Below, the work function, density of states near the Fermi level and surface energy are listed for 16 films with (001) faces. These values were obtained from calculations with PBEsol in GPAW.

| crystal | crystal structure | film | work function (eV) | DOS within 0.2 eV of the Fermi level (states/eV per atom) | surface energy (J/m²) |
|---|---|---|---|---|---|
| WMoC(001) | P2_1/c | 6.0 Å | 4.35 | 0.7 | 3.53 |
| TiCu(001) | P4/nmm | 17.5 Å | 4.25 | 0.9 | 2.73 |
| Fe2Ni(001) | Cmcm | 6.8 Å | 4.53 | 1.1 | 2.73 |
| CoPt(001) | P2/m | 12.9 Å | 5.41 | 1.1 | 2.08 |
| V3Si4As2(001) | C222 | 12.9 Å | 4.36 | 0.6 | 2.03 |
| Al3Rh2Ir(001) | C2/m | 12.6 Å | 5.01 | 0.3 | 1.98 |
| Al9Rh2(001) | P2_1/c | 8.6 Å | 4.43 | 0.4 | 1.72 |
| Ti2WGe6(001) | C222 | 13.4 Å | 4.01 | 0.6 | 1.69 |
| Li2Pt3B(001) | P4_332 | 8.4 Å | 4.47 | 0.3 | 1.67 |
| AlAu2(001) | I4/mmm | 8.8 Å | 4.81 | 0.3 | 1.40 |
| TiSe(001) | Pnma | 9.3 Å | 4.05 | 1.4 | 1.28 |
| BeAu(001) | P2_13 | 4.7 Å | 4.85 | 0.4 | 1.23 |
| YS(001) | rock salt | 21.8 Å | 2.47 | 0.4 | 0.70 |
| BaSi(001) | Cmcm | 6.1 Å | 2.68 | 1.1 | 0.68 |
| In(001) | I4/mmm | 4.5 Å | 4.05 | 0.7 | 0.60 |
| NiSeS(001) | P2_1/c | 11.4 Å | 4.91 | 0.7 | 0.36 |

Within this table, the work function gives no clear indication of the surface energy. Similar values of work function, 4.35 eV for WMoC(001) and 4.43 eV for Al9Rh2(001), go here with clearly different surface energies: 3.53 J/m² and 1.72 J/m². The surface energy ranges from 0.36 J/m² for NiSeS(001) to 3.53 J/m² for WMoC(001).